Elastic constant C44 and isotopically pure lattice thermal conductivity at 300 K of crystals of three elements

This table holds calculated elastic constant C44 and isotopically pure lattice thermal conductivity at 300 K for 11 crystals of three elements. The method is PBEsol, the program VASP 6.6.1.

```
crystal	structure	C44 (GPa)	lattice thermal conductivity at 300 K, single isotopes (W/(m K))
CaMg2N2	P-3m1	92.98	13.72
Hg3TeS2	I-4m2	16.48	0.57
MgCdTe2	P3m1	10.49	4.68
MgRh2O4	spinel	61.05	45.80
GePbC2	P-4m2	116.23	110.86
KInTe2	I4/mcm	10.09	1.37
CdGeAs2	I-42d	38.37	6.86
MgSnN2	R-3m	101.92	17.34
ZrPtGe	half-Heusler	78.72	15.95
LiZnN	half-Heusler	76.65	17.98
InAlSb2	R3m	21.61	13.44
```

In most cases, the crystals with the higher isotopically pure lattice thermal conductivity at 300 K also have the higher elastic constant C44. Against this tendency, MgRh2O4 has a higher isotopically pure lattice thermal conductivity at 300 K than CaMg2N2 (45.80 W/(m K) against 13.72 W/(m K)) and yet a lower elastic constant C44 (61.05 GPa against 92.98 GPa).